### Point defects in crystals that contain silicon: maximum gap near the Fermi level and distance to the site's neighbours

This table covers 8 point defects in crystals that contain silicon. The columns give maximum gap near the Fermi level and distance to the site's neighbours, calculated with r2SCAN in the unnamed plane-wave code.

| crystal | crystal structure | defect | max. gap near the Fermi level (eV) | mean distance to neighbours (Å) |
|---|---|---|---|---|
| SiGe3 | C2/m | P-doped, cell of 48 atoms | 0.5 | 2.403 |
| CaSiO3 | cubic perovskite | S-doped, cell of 40 atoms | 3.4 | 2.095 |
| Si3Ge4 | Imm2 | P-doped, cell of 28 atoms | 0.5 | 2.417 |
| Si | Cmcm | S-doped, cell of 60 atoms | 0.3 | 2.454 |
| SiSn6O8 | F-43m | Fe-doped, cell of 60 atoms | 1.3 | 1.886 |
| HfSiO4 | I4_1/amd | Ba-doped, cell of 48 atoms | 5.3 | 2.479 |
| Si12Ge3Sn | Cm | Al-doped, cell of 48 atoms | 0.5 | 2.432 |
| Si9Ge | Cm | 5.56% B | 0.6 | 2.065 |

- Sorting by maximum gap near the Fermi level gives no clear order in the distance to the site's neighbours.
- The maximum gap near the Fermi level is largest for Ba-doped HfSiO4 (5.3 eV) and smallest for S-doped Si (0.3 eV).
- 3 crystals contain oxygen. Their mean maximum gap near the Fermi level is 3.3 eV. For the others it is 0.5 eV.